For 9 point defects in crystals that contain beryllium, we calculated the maximum gap near the Fermi level, substitution energy, distance to the site's neighbours and change in volume per atom with PBEsol, using the unnamed code, and the results are collected in the table below.

```
crystal	crystal structure	defect	max. gap near the Fermi level (eV)	substitution energy (eV)	mean distance to neighbours (Å)	change in volume (%)
BeS	zinc blende	Ge-doped, cell of 54 atoms	1.02	5.6	2.26	0.929
ZnBeTe2	I-42d	B-doped, cell of 32 atoms	1.08	3.3	2.40	-2.070
Zn5Be2Se3S4	R3m	Sb-doped, cell of 42 atoms	1.00	2.7	2.47	1.056
Zn4BeTe2Se3	Imm2	Al-doped, cell of 30 atoms	1.10	1.2	2.56	1.278
BeAg2SiS4	I-4	Ge-doped, cell of 40 atoms	1.88	1.0	2.24	0.691
BeCdGe2P4	I-4	Cu-doped, cell of 40 atoms	0.82	0.2	2.24	-1.917
BeSnAs2	I-42d	Si-doped, cell of 32 atoms	0.62	0.0	2.41	-1.862
Be3P2	Ia-3	Mg-doped, cell of 40 atoms	0.69	0.0	2.44	2.250
BeCdGe2As4	I-4	Al-doped, cell of 40 atoms	0.32	-0.3	2.47	-0.112
```

- There is a broad tendency for the maximum gap near the Fermi level to be larger in crystals whose substitution energy is higher.
- Compare Ge-doped BeS with Ge-doped BeAg2SiS4. The substitution energy is higher for Ge-doped BeS (5.6 eV against 1.0 eV), but the maximum gap near the Fermi level of Ge-doped BeS is smaller (1.02 eV against 1.88 eV).
- Among these crystals, Ge-doped BeAg2SiS4 has the largest maximum gap near the Fermi level at 1.88 eV, while Al-doped BeCdGe2As4 has the smallest at 0.32 eV.

The defect energies are for neutral defects, where atoms are exchanged with the pure elements.